For 9 crystals that contain germanium, elastic constant C12, volume per atom, elastic constant C33 and elastic constant C13 were calculated with SevenNet-l3i5 using SevenNet 0.13.0. The results are tabulated below.

```json
[
  {"crystal": "Co3RuSi3Ge (R3)", "C12 (GPa)": 131.6, "volume per atom (Å³)": 11.853, "C33 (GPa)": 297.9, "C13 (GPa)": 126.68},
  {"crystal": "HfGe2SnO8 (I-4)", "C12 (GPa)": 169.3, "volume per atom (Å³)": 10.692, "C33 (GPa)": 238.2, "C13 (GPa)": 125.43},
  {"crystal": "YNbGe2O8 (I-4)", "C12 (GPa)": 157.6, "volume per atom (Å³)": 11.005, "C33 (GPa)": 238.5, "C13 (GPa)": 123.99},
  {"crystal": "Hf2V2SiGe (P4mm)", "C12 (GPa)": 166.2, "volume per atom (Å³)": 16.346, "C33 (GPa)": 264.3, "C13 (GPa)": 94.22},
  {"crystal": "ZnCdGeSnO6 (R3)", "C12 (GPa)": 138.4, "volume per atom (Å³)": 11.918, "C33 (GPa)": 186.1, "C13 (GPa)": 83.46},
  {"crystal": "TiSi2GeSn2C2 (P3m1)", "C12 (GPa)": 60.4, "volume per atom (Å³)": 19.113, "C33 (GPa)": 178.0, "C13 (GPa)": 65.09},
  {"crystal": "GePb2S3 (P-3m1)", "C12 (GPa)": 33.7, "volume per atom (Å³)": 24.763, "C33 (GPa)": 82.1, "C13 (GPa)": 45.57},
  {"crystal": "Si5GeSn2 (P3m1)", "C12 (GPa)": 39.8, "volume per atom (Å³)": 24.518, "C33 (GPa)": 112.2, "C13 (GPa)": 33.20},
  {"crystal": "GeO2 (P4_12_12)", "C12 (GPa)": 4.1, "volume per atom (Å³)": 15.807, "C33 (GPa)": 38.8, "C13 (GPa)": 8.70}
]
```

The largest volume per atom is found for GePb2S3 and the smallest volume per atom for HfGe2SnO8, at 24.763 Å³ and 10.692 Å³. In most cases, the elastic constant C13 decreases as the volume per atom increases. TiSi2GeSn2C2 departs from this. Its volume per atom is larger than that of GeO2 (19.113 Å³ against 15.807 Å³), yet its elastic constant C13 is higher (65.09 GPa against 8.70 GPa). Of the crystals listed, 4 contain oxygen. Their mean volume per atom is 12.355 Å³, compared with 19.319 Å³ for the others.